Minimum direct gaps in crystals that contain silicon, calculated values

Below are 8 crystals that contain silicon. The columns give their minimum direct gaps. These values come from PBE+D3(BJ) calculations in GPAW. A separate relaxation with r2SCAN gave the crystal structures. Unlike the other values, the mean atomic mass is not computed. It comes from the formula alone.

| crystal | structure | minimum direct gap (eV) | mean atomic mass (u) |
|---|---|---|---|
| Si2GeO6 | C222 | 4.840 | 25.0 |
| ZnCdSi2O6 | R3 | 3.108 | 33.0 |
| SiO2 | P6_222 | 6.147 | 20.0 |
| SiGeP2O | P2_1 | 1.484 | 35.7 |
| MgSiO3 | R3c | 5.673 | 20.1 |
| SiO2 | I-42d | 6.782 | 20.0 |
| ZnSiO3 | Cm | 0.873 | 28.3 |
| MgSiO3 | Cm | 1.560 | 20.1 |

The largest minimum direct gap belongs to SiO2 (I-42d), with 6.782 eV. The smallest belongs to ZnSiO3, with 0.873 eV. The mean atomic mass mostly falls as the minimum direct gap grows. A few crystals may break this pattern. Si2GeO6 and MgSiO3 (Cm) go against this tendency. Si2GeO6 has the larger minimum direct gap, 4.840 eV against 1.560 eV. Yet its mean atomic mass is higher, 25.0 u against 20.1 u.